Computed effective electron mass and band gap for crystals that contain lead

We calculated the effective electron mass and band gap of 13 crystals that contain lead with PW91 as implemented in FLEUR, and the table that follows reports the values obtained. The structures used here were not relaxed in the present calculations but had previously been relaxed with PBE.

| crystal | structure | electron mass (mₑ) | band gap (eV) |
|---|---|---|---|
| CdPbF4 | P4/mmm | 0.50 | 2.946 |
| CsPbI3 | cubic perovskite | 0.18 | 1.491 |
| Pb2SeS | Pmm2 | 0.13 | 0.465 |
| Cs2SnPbCl6 | P4/mmm | 0.25 | 1.463 |
| CaPbS2 | P4/mmm | 0.16 | 0.775 |
| HfPbO3 | cubic perovskite | 0.28 | 2.389 |
| CsPbF3 | cubic perovskite | 0.45 | 2.967 |
| ZnPbTeSe | R3m | 0.22 | 0.330 |
| CdPbSeS | P3m1 | 0.23 | 0.924 |
| MgPbTeSe | R3m | 0.23 | 0.572 |
| CaZrTiPbO6 | F-43m | 0.67 | 2.503 |
| CsPbCl3 | cubic perovskite | 0.29 | 2.201 |
| CaPbTe2 | P4/mmm | 0.14 | 1.089 |

At the upper end of the band gap values stands CsPbF3 with 2.967 eV, and at the lower end stands ZnPbTeSe with 0.330 eV. The band gap and the effective electron mass broadly rise together: crystals whose band gap is larger usually also have a larger effective electron mass.

Not all crystals follow the trend, as CaPbTe2 and ZnPbTeSe show. The band gap is larger for CaPbTe2 (1.089 eV versus 0.330 eV), but the effective electron mass of CaPbTe2, 0.14 mₑ, is smaller than that of ZnPbTeSe, 0.22 mₑ. The same kind of deviation also occurs for CsPbI3 relative to CdPbSeS, where a larger band gap (1.491 eV versus 0.924 eV) is accompanied by an effective electron mass that is smaller (0.18 mₑ versus 0.23 mₑ). If only the 4 crystals that contain selenium are considered, the average band gap is 0.573 eV, whereas the other crystals give an average of 1.980 eV.